## Point defects in crystals that contain silicon compared by maximum atomic spin moment, maximum gap near the Fermi level and distance to the site's neighbours

The table covers 10 point defects in crystals that contain silicon. Each row gives maximum atomic spin moment, maximum gap near the Fermi level and distance to the site's neighbours as calculated with PBEsol, using the unnamed plane-wave code.

| crystal | crystal structure | defect | max. spin moment of an atom (μB) | max. gap near the Fermi level (eV) | mean distance to neighbours (Å) |
|---|---|---|---|---|---|
| BaSi2 | Pnma | Fe-doped, cell of 48 atoms | 2.59 | 0.227 | 2.382 |
| SiC | wurtzite | 4.17% Au | 0.42 | 1.375 | 2.121 |
| MgSiO3 | C2/c | 12.5% Sb | 0.20 | 2.454 | 1.993 |
| Mg2SiGeN4 | Pc | Ga-doped, cell of 32 atoms | 0.13 | 3.154 | 1.920 |
| SiGeSnN4 | Pm | 6.25% C | 0.41 | 0.726 | 1.913 |
| Si3Ge3N8 | Cc | O-doped, cell of 28 atoms | 0.13 | 1.728 | 1.906 |
| Si2GeO6 | C2 | Ga-doped, cell of 36 atoms | 0.12 | 4.497 | 1.819 |
| TiSi2O6 | C222 | 16.7% N | 0.48 | 2.720 | 1.683 |
| Y2Si2O7 | P2_1/m | B-doped, cell of 44 atoms | 0.34 | 4.763 | 1.477 |
| SiGe3O8 | C2 | B-doped, cell of 48 atoms | 0.21 | 3.356 | 1.465 |

B-doped Y2Si2O7 has the largest maximum gap near the Fermi level in the table, 4.763 eV, and Fe-doped BaSi2 the smallest, 0.227 eV. Crystals with a larger maximum gap near the Fermi level mostly have a smaller distance to the site's neighbours, though not without exception. Compare MgSiO3 with 12.5% Sb with SiGeSnN4 with 6.25% C. The maximum gap near the Fermi level is 2.454 eV for MgSiO3 with 12.5% Sb and 0.726 eV for SiGeSnN4 with 6.25% C. The distance to the site's neighbours is 1.993 Å and 1.913 Å. So MgSiO3 with 12.5% Sb has the larger maximum gap near the Fermi level and yet the larger distance to the site's neighbours. Ga-doped Mg2SiGeN4 and O-doped Si3Ge3N8 break the trend too: Ga-doped Mg2SiGeN4 has the larger maximum gap near the Fermi level (3.154 eV against 1.728 eV), yet its distance to the site's neighbours of 1.920 Å is larger than the 1.906 Å of O-doped Si3Ge3N8. The mean maximum gap near the Fermi level is 3.558 eV among the crystals that contain oxygen (there are 5) and 1.442 eV among the others.